### A look at ionisation energy, mean nearest-neighbour distance and band gap in films that contain tellurium

Using VASP and HSE06, we calculated the ionisation energy, mean nearest-neighbour distance and band gap for 6 films that contain tellurium, and the table shows the results.

\begin{tabular}{lrrrrr}
\hline
crystal & crystal structure & film & ionisation energy (eV) & mean nearest-neighbour distance (Å) & band gap (eV) \\
\hline
Ge2TeSe(11-20) & R3m & 8.2 Å & 5.18 & 2.63 & 1.2 \\
SrGeTeO6(11-20) & P312 & 5.1 Å & 7.10 & 1.87 & 3.9 \\
CdAg2SiTe4(100) & I-42m & 12.5 Å & 5.95 & 2.60 & 1.6 \\
Pb3TeSe2(110) & P2/m & 11.4 Å & 4.97 & 2.92 & 1.0 \\
ZnInAgTe3(010) & Cm & 8.9 Å & 5.62 & 2.68 & 2.0 \\
ZnAlSbTe(11-20) & R3m & 4.3 Å & 5.72 & 2.60 & 2.5 \\
\hline
\end{tabular}

Look down the table and a trend appears: crystals whose ionisation energy is higher usually have a band gap that is larger. The trend does not hold for CdAg2SiTe4(100) and ZnInAgTe3(010). With 5.95 eV against 5.62 eV, CdAg2SiTe4(100) is the one whose ionisation energy is higher, but its band gap is smaller (1.6 eV against 2.0 eV). SrGeTeO6(11-20) has the largest band gap in the table, at 3.9 eV, and Pb3TeSe2(110) the smallest, at 1.0 eV.